## Values of minimum direct gaps obtained for crystals that contain lead

The table below lists the minimum direct gaps of 12 crystals that contain lead, as calculated with AM05 in Elk. Prior to these calculations, PBEsol had been used to relax the crystal structures. The mean atomic mass given in the table was not a result of the calculations but followed from the chemical formula. It should be kept in mind that calculations of this kind did not establish that each crystal could be prepared, and some existed only in theory.

```
crystal,minimum direct gap (eV),mean atomic mass (u)
Ca2TiPbO6 (Fm-3m),2.280,43.12
Sr2TiPbO6 (Fm-3m),2.008,52.63
PbTiO3 (Amm2),2.277,60.61
PbTiO3 (cubic perovskite),1.566,60.61
Ba2TiPbO6 (Fm-3m),1.579,62.57
MgPbN2 (R-3m),0.562,64.88
MgPbS2 (Pmmn),1.494,73.91
ZnPbS2 (Pmmn),1.092,84.17
CdPbS2 (Pmmn),1.458,95.93
Ag2PbAsI (P3m1),0.597,124.95
Pb3SeS2 (Immm),0.241,127.45
ZnPbTe2 (P-4m2),1.314,131.94
```

Of the crystals in the table, Ca2TiPbO6 had the largest minimum direct gap, at 2.280 eV, and Pb3SeS2 the smallest, at 0.241 eV. The minimum direct gap and the mean atomic mass generally moved in opposite directions: a larger minimum direct gap mostly went with a lower mean atomic mass. This tendency did not hold for CdPbS2 and MgPbN2. Although CdPbS2 had the larger minimum direct gap (1.458 eV against 0.562 eV), its mean atomic mass of 95.93 u was higher than the 64.88 u of MgPbN2. The tendency was likewise broken by ZnPbTe2 relative to Ag2PbAsI. With 1.314 eV, the minimum direct gap of ZnPbTe2 was larger than the 0.597 eV of Ag2PbAsI, whereas the mean atomic mass of ZnPbTe2 was higher, at 131.94 u compared with 124.95 u. The series Ca2TiPbO6 2.280 eV, Sr2TiPbO6 2.008 eV, Ba2TiPbO6 1.579 eV differed only in one element, taken from successive rows of the same group, and showed a drop in minimum direct gap at each step. A mean minimum direct gap of 1.942 eV was found for the 5 crystals that contain oxygen, against 0.965 eV for the rest.